**Elastic constant C12, elastic constant C13 and volume per atom across a set of crystals that contain silicon**

The table lists elastic constant C12, elastic constant C13 and volume per atom for 8 crystals that contain silicon, all calculated with rigid-ion Morse in LAMMPS.

```
crystal        structure  C12 (GPa)  C13 (GPa)  volume per atom (Å³)
SiGeSn2O8            I-4      320.3      83.35                10.490
TiSiO4             I-4m2      208.9     183.83                10.175
SiGeSn2O8          I-4m2      175.5     128.00                11.216
Mg4Ti2SiGeO12         R3      144.2      83.99                10.072
Mg4SiSnO8           P3m1       92.4      61.80                11.658
Mg4SiSnO8            I-4       80.3     103.44                12.689
Ba6SiSnO10         I-42m       31.4      44.27                17.938
SiO2              P3_121        8.8      11.76                12.676
```

Ba6SiSnO10 shows the largest volume per atom here (17.938 Å³), Mg4Ti2SiGeO12 the smallest (10.072 Å³). On the whole, the crystals with a higher elastic constant C12 are those with a smaller volume per atom, with some exceptions. SiGeSn2O8 (I-4) runs against this: its elastic constant C12 is higher than that of Mg4Ti2SiGeO12 (320.3 GPa against 144.2 GPa), yet its volume per atom, 10.490 Å³, is larger than the 10.072 Å³ of Mg4Ti2SiGeO12. On average, the volume per atom is 10.593 Å³ for the 3 crystals that contain germanium and 13.027 Å³ for the others.